This memo reports surface energy relative to the bulk and H2, ionisation energy and electron affinity for 9 films that contain silicon. All values come from PBEsol calculations in VASP 6.6.1.

| crystal | crystal structure | film | surface energy against bulk and H2 (J/m²) | ionisation energy (eV) | electron affinity (eV) |
|---|---|---|---|---|---|
| Si5C(100) | I-4m2 | 3.6 Å, H-capped | -0.14 | 4.30 | 3.480 |
| SiC(10-10) | wurtzite | 5.3 Å, H-capped | 0.01 | 5.05 | 1.783 |
| Si3Sn(11-20) | P3m1 | 4.0 Å, H-capped | 0.17 | 5.49 | 2.825 |
| Si5Sn(010) | Imm2 | 11.9 Å, H-capped | 0.19 | 4.28 | 3.771 |
| Si5Ge(100) | I-4m2 | 7.7 Å, H-capped | 0.21 | 4.66 | 3.586 |
| Si3Ge(100) | C2/m | 6.3 Å, H-capped | 0.21 | 4.81 | 3.537 |
| SiGe3(10-10) | P6_3mc | 3.4 Å, H-capped | 0.23 | 4.86 | 3.247 |
| SiSn(110) | zinc blende | 10.6 Å, H-capped | 0.32 | 4.49 | 3.506 |
| SiGe3Sn2(010) | Cm | 6.3 Å, H-capped | 0.34 | 4.67 | 3.446 |

Crystals with a higher ionisation energy mostly have a smaller electron affinity. Si5Ge(100) and Si5C(100) go the other way. Si5Ge(100) has the higher ionisation energy, 4.66 eV against 4.30 eV, and still its electron affinity is larger, 3.586 eV against 3.480 eV. Si3Sn(11-20) has the highest ionisation energy in the table, at 5.49 eV, and Si5Sn(010) the lowest, at 4.28 eV.